The table below lists the surface energy and mean nearest-neighbour distance of 15 films that contain yttrium, calculated with PET-OMAD-S in UPET 0.3.1.

\begin{tabular}{lrrrr}
\hline
crystal & crystal structure & film & surface energy (J/m²) & mean nearest-neighbour distance (Å) \\
\hline
Y2ScAlN4(11-20) & R3m & 4.9 Å & 2.5 & 2.1061 \\
YMgRu(010) & Cmcm & 13.6 Å & 1.2 & 2.7951 \\
LaY4N5(11-20) & R-3m & 5.3 Å & 2.3 & 2.3388 \\
YAgTe2(100) & P-42\_1m & 10.4 Å & 0.5 & 2.8109 \\
YSc(11-20) & WC type & 6.9 Å & 1.1 & 3.2195 \\
YNbSi4(010) & Amm2 & 5.5 Å & 1.8 & 2.5500 \\
YAu(110) & CsCl type & 7.6 Å & 1.0 & 2.9913 \\
YB12(001) & Fm-3m & 3.7 Å & 3.4 & 1.7448 \\
YSc3InN5(010) & Imm2 & 6.9 Å & 1.1 & 2.2249 \\
Y2O3(100) & C2/m & 4.5 Å & 1.3 & 2.1766 \\
Y2HfO5(001) & Cmcm & 16.1 Å & 1.4 & 2.0880 \\
LuYBiAs(11-20) & R3m & 6.3 Å & 1.1 & 2.8714 \\
YOF(0001) & R-3m & 12.5 Å & 1.1 & 2.2891 \\
LaYO3(11-20) & P-3m1 & 7.6 Å & 1.1 & 2.2201 \\
NaYBi(001) & I4/mmm & 8.3 Å & 0.2 & 3.2913 \\
\hline
\end{tabular}

The surface energy is highest for YB12(001) and lowest for NaYBi(001), with values of 3.4 J/m² and 0.2 J/m². As a rule, though with some exceptions, the crystals with the higher surface energies have the smaller mean nearest-neighbour distances. Not every pair follows the pattern. For YNbSi4(010) and LaYO3(11-20), the surface energies are 1.8 J/m² and 1.1 J/m², so YNbSi4(010) has the higher surface energy, yet the mean nearest-neighbour distances are 2.5500 Å and 2.2201 Å, and the mean nearest-neighbour distance of YNbSi4(010) is the larger one.